In this exercise we look at 15 films that contain nickel. Their density of states near the Fermi level and work function were calculated with PBE, using VASP 6.6.1, and are listed in the table. Structures were not relaxed with the method used here but earlier, with PBEsol.

| crystal | crystal structure | film | DOS within 0.2 eV of the Fermi level (states/eV per atom) | work function (eV) |
|---|---|---|---|---|
| LuAlNiRe(110) | F-43m | 4.4 Å | 0.9 | 3.05 |
| NiPdSiGe(010) | Pmc2_1 | 17.8 Å | 0.4 | 4.24 |
| Al2NiAg(11-20) | R-3m | 5.6 Å | 0.5 | 4.24 |
| CoNiAg4Sn2(100) | – | 9 Å, Co at the surface | 0.7 | 4.49 |
| TiGaNiRu(110) | P4mm | 8.7 Å | 0.5 | 4.49 |
| TlFeNiS2(100) | I-4m2 | 3.7 Å | 0.7 | 4.63 |
| FeCoNi(010) | Imm2 | 8.8 Å | 1.2 | 4.64 |
| Ni2SiGe(100) | Pmn2_1 | 8.4 Å | 0.4 | 4.72 |
| Ni2Ge(11-20) | P6_3/mmc | 6.0 Å | 0.7 | 4.80 |
| CoNiSi2Ge2(11-20) | R3m | 7.8 Å | 0.4 | 4.83 |
| Ni2B(101) | I4/mcm | 6.4 Å | 0.7 | 4.87 |
| LiNiSO(11-20) | P3m1 | 6.0 Å | 0.5 | 4.96 |
| NiRuSi4(100) | C2/m | 6.2 Å | 0.5 | 5.02 |
| NiB(100) | Cmcm | 7.2 Å | 0.3 | 5.03 |
| Ni2Mo(001) | Immm | 11.4 Å | 1.1 | 5.12 |

Ni2Mo(001) has the largest work function in the table, 5.12 eV, and LuAlNiRe(110) the smallest, 3.05 eV. The density of states near the Fermi level and the work function show no clear relation in this table.